For 9 films with (010) faces, the mean nearest-neighbour distance and minimum direct gap given here were computed at the PBEsol level using Quantum ESPRESSO 7.5.

```json
[
  {"crystal": "CsBaI3(010)", "crystal structure": "Pnma", "film": "10.5 Å", "mean nearest-neighbour distance (Å)": 3.4129, "minimum direct gap (eV)": 3.6},
  {"crystal": "ZnCd3Se4(010)", "crystal structure": "Cm", "film": "8.4 Å", "mean nearest-neighbour distance (Å)": 2.5021, "minimum direct gap (eV)": 1.6},
  {"crystal": "Zn2Cd2TeSe3(010)", "crystal structure": "Cm", "film": "6.3 Å", "mean nearest-neighbour distance (Å)": 2.4851, "minimum direct gap (eV)": 1.8},
  {"crystal": "ZnCd2SeS2(010)", "crystal structure": "Imm2", "film": "18.2 Å", "mean nearest-neighbour distance (Å)": 2.3996, "minimum direct gap (eV)": 1.3},
  {"crystal": "Ag2GeS3(010)", "crystal structure": "Cmc2_1", "film": "3.5 Å", "mean nearest-neighbour distance (Å)": 2.2407, "minimum direct gap (eV)": 1.5},
  {"crystal": "Mg4CdO5(010)", "crystal structure": "Immm", "film": "4.4 Å", "mean nearest-neighbour distance (Å)": 2.1264, "minimum direct gap (eV)": 2.2},
  {"crystal": "YScO3(010)", "crystal structure": "P2_1/m", "film": "5.6 Å", "mean nearest-neighbour distance (Å)": 2.0546, "minimum direct gap (eV)": 3.3},
  {"crystal": "Li2HfO3(010)", "crystal structure": "C2/c", "film": "13.4 Å", "mean nearest-neighbour distance (Å)": 1.9903, "minimum direct gap (eV)": 3.2},
  {"crystal": "V2O5(010)", "crystal structure": "Pmmn", "film": "11.7 Å", "mean nearest-neighbour distance (Å)": 1.6920, "minimum direct gap (eV)": 1.7}
]
```

The mean nearest-neighbour distances and minimum direct gaps listed here do not follow each other in any evident way.